Band gap, effective electron mass and effective hole mass across a set of crystals that contain selenium

For 13 crystals that contain selenium, the table gives band gap, effective electron mass and effective hole mass as calculated with LDA in PySCF 2.15.1. The crystal structures were relaxed beforehand with another method, PBE+D3(BJ). Unlike the other columns, the mean atomic mass comes from the formula, not from the calculations.

```
crystal      structure  mean atomic mass (u)  band gap (eV)  electron mass (mₑ)  hole mass (mₑ)
Mo2TeSe3          P3m1                  92.7            0.5                0.52           1.018
MoTeSe             R3m                 100.8            0.5                0.49           0.946
Mo4Se3S5          P3m1                  65.1            0.5                0.65           0.902
MoSe2         P6_3/mmc                  84.6            0.7                0.52           0.844
CdPbTeSe           R3m                 131.5            0.7                0.37           0.727
Sn3Se2S4            Cm                  71.4            0.7                0.31           0.685
WSeS             P-3m1                  98.3            0.7                0.47           0.683
HgPbTeSe           R3m                 153.6            0.5                0.42           0.544
ZnPbSe2            R3m                 107.6            0.5                0.17           0.331
AlGa3Te2SeS       P3m1                  75.3            0.4                0.16           0.309
Al3GaTe2SeS       P3m1                  64.6            0.6                0.43           0.278
Bi2SeS2             Pm                 112.2            0.3                0.16           0.236
As2Se3            C2/m                  77.4            0.4                0.20           0.220
```

A tendency is clear: where the effective electron mass is larger, the effective hole mass is mostly larger too. Al3GaTe2SeS runs against this: its effective electron mass is larger than that of Sn3Se2S4 (0.43 mₑ against 0.31 mₑ), yet its effective hole mass, 0.278 mₑ, is smaller than the 0.685 mₑ of Sn3Se2S4.